### Crystals of space group I-4 that contain nitrogen: calculated mean nearest-neighbour distance, density and band gap

The table lists the mean nearest-neighbour distance, density and band gap of 14 crystals of space group I-4 that contain nitrogen, calculated with PBEsol in VASP. No calculation is needed for the mean atomic mass, which is determined by the formula.

| crystal | mean atomic mass (u) | mean nearest-neighbour distance (Å) | density (g/cm³) | band gap (eV) |
|---|---|---|---|---|
| ZrSi5N8 | 24.6 | 1.7589 | 3.872 | 3.270 |
| TiSi5N8 | 21.5 | 1.7537 | 3.533 | 2.695 |
| NaLi3H8N4 | 6.7 | 1.3152 | 1.270 | 2.623 |
| Si5CN8 | 18.9 | 1.6461 | 3.513 | 2.142 |
| NaH2N | 9.8 | 1.3861 | 1.327 | 1.991 |
| Li3AgH8N4 | 12.0 | 1.3089 | 2.427 | 1.762 |
| ScAlIn2N4 | 44.7 | 1.9932 | 5.397 | 1.673 |
| HfC5N8 | 25.0 | 1.3941 | 4.663 | 1.065 |
| Ga2CdGeN4 | 47.6 | 1.9429 | 6.488 | 0.907 |
| MgIn2GeN4 | 47.8 | 1.9738 | 5.885 | 0.866 |
| HfSn5N8 | 63.1 | 2.0463 | 7.011 | 0.357 |
| GaIn2AsN4 | 53.8 | 2.0391 | 6.226 | 0.159 |
| GaIn4N5 | 59.9 | 2.0540 | 6.819 | 0.000 |
| Ga5Sb4N | 85.0 | 2.3070 | 5.907 | 0.000 |

Where the mean atomic mass is higher, the band gap is usually smaller, although the relation is not strict. The tendency does not hold for ZrSi5N8 and NaH2N. Although ZrSi5N8 has a higher mean atomic mass (24.6 u, against 9.8 u for NaH2N), its band gap of 3.270 eV is larger than the 1.991 eV of NaH2N. Averaged over the 3 crystals that contain silicon, the band gap is 2.702 eV, compared with 1.037 eV for the others.

These calculations say nothing about whether every crystal listed can be made, and some of them exist only on paper.